Calculated basal-plane Drude plasma energy, electron mean free path at 300 K and minimum optical phonon frequency of crystals of four elements

Listed here are the basal-plane Drude plasma energy, electron mean free path at 300 K and minimum optical phonon frequency of 7 crystals of four elements. Each value was computed with PBEsol in the unnamed code.

| crystal | structure | basal-plane Drude plasma energy (eV) | electron mean free path at 300 K (nm) | min. optical phonon at Γ (cm⁻¹) |
|---|---|---|---|---|
| Al3NiAgIr | P4mm | 5.1 | 18.83 | 68.2 |
| NbWSi3Ge | P4mm | 4.2 | 13.59 | 144.2 |
| TaV2CN2 | P3m1 | 4.2 | 6.10 | 161.9 |
| ZrNbMoC2 | R3m | 3.9 | 7.74 | 130.4 |
| Ni2Pt2SiGe | P4mm | 3.7 | 28.05 | 86.6 |
| TiAlWMo | P4mm | 3.6 | 6.66 | 177.3 |
| HfTaCN | P3m1 | 3.2 | 10.37 | 90.2 |

Most pairs of crystals follow one pattern. The one with the longer electron mean free path at 300 K has the lower minimum optical phonon frequency. NbWSi3Ge and ZrNbMoC2 go against this. The electron mean free path at 300 K of NbWSi3Ge is longer, 13.59 nm against 7.74 nm. Yet its minimum optical phonon frequency is higher, 144.2 cm⁻¹ against 130.4 cm⁻¹. Of these crystals, TiAlWMo has the highest minimum optical phonon frequency, at 177.3 cm⁻¹. Al3NiAgIr has the lowest minimum optical phonon frequency, at 68.2 cm⁻¹.